The table below lists the mean nearest-neighbour distance, minimum direct gap and energy above the bulk of 13 single layers that contain sulfur, as calculated with r2SCAN+D3(BJ) in the unnamed code.

```
crystal    mean nearest-neighbour distance (Å)  minimum direct gap (eV)  energy above the bulk (J/m²)
ZrHfTeS3                                  2.60                     0.32                          0.30
Nb2Sn3S10                                 2.47                     0.37                          0.32
NbIr2BiS8                                 2.42                     0.45                          0.37
ZrHf2TiS8                                 2.50                     0.96                          0.35
Sn3Se5S                                   2.66                     1.14                          0.29
Bi2S2O                                    2.49                     1.15                          0.62
Sn4Se7S                                   2.67                     1.22                          0.30
NbReMoS6                                  2.40                     1.39                          0.44
Mo3TeSeS4                                 2.45                     1.64                          0.44
Mo2SeS3                                   2.42                     1.74                          0.44
GeSnS4                                    2.26                     1.92                          0.28
Cu2WS4                                    2.25                     2.14                          0.33
SiS2                                      2.30                     2.42                          0.32
```

A smaller mean nearest-neighbour distance was usually found in the crystals whose minimum direct gap was larger. One exception was Sn4Se7S, whose minimum direct gap of 1.22 eV was larger than the 0.37 eV of Nb2Sn3S10, while its mean nearest-neighbour distance, 2.67 Å, was larger than that of Nb2Sn3S10, 2.47 Å. Another such case was found for Bi2S2O and NbIr2BiS8. Of the two, Bi2S2O had the larger minimum direct gap, at 1.15 eV compared with 0.45 eV for NbIr2BiS8, but its mean nearest-neighbour distance was larger, at 2.49 Å against 2.42 Å. Splitting the table gave a mean minimum direct gap of 0.74 eV for the 3 crystals that contain niobium and of 1.46 eV for the others. The minimum direct gap ranged from 0.32 eV for ZrHfTeS3 to 2.42 eV for SiS2.